## Calculated density, effective hole mass and minimum direct gap of crystals of two elements

The following values of density, effective hole mass and minimum direct gap were obtained from optB86b-vdW calculations in VASP for 10 crystals of two elements.

| crystal | structure | density (g/cm³) | hole mass (mₑ) | minimum direct gap (eV) |
|---|---|---|---|---|
| CO2 | Cmce | 1.73 | 2.872 | 7.01 |
| SnO2 | rutile | 6.74 | 1.432 | 0.81 |
| SnS2 | CdI2 type | 4.40 | 0.698 | 1.64 |
| KBr | CsCl type | 3.22 | 1.057 | 4.36 |
| SiO2 | rutile | 4.19 | 1.254 | 5.31 |
| TlBr | CsCl type | 7.60 | 0.363 | 1.82 |
| GeC | R-3m | 5.52 | 0.282 | 1.50 |
| ZnTe | zinc blende | 5.57 | 0.176 | 1.11 |
| InP | zinc blende | 4.67 | 0.097 | 0.46 |
| TiO2 | I4_1/amd | 3.85 | 1.437 | 2.40 |

In most cases, the crystals with a larger minimum direct gap are also those with a larger effective hole mass. The tendency does not hold for every pair. For TlBr, the minimum direct gap is larger than for SnO2 (1.82 eV and 0.81 eV), but the effective hole mass is smaller (0.363 mₑ and 1.432 mₑ). Of all crystals listed, CO2 has the largest effective hole mass (2.872 mₑ), while InP has the smallest (0.097 mₑ). For the 4 crystals that contain oxygen, the effective hole mass averages 1.749 mₑ. The other crystals average 0.445 mₑ.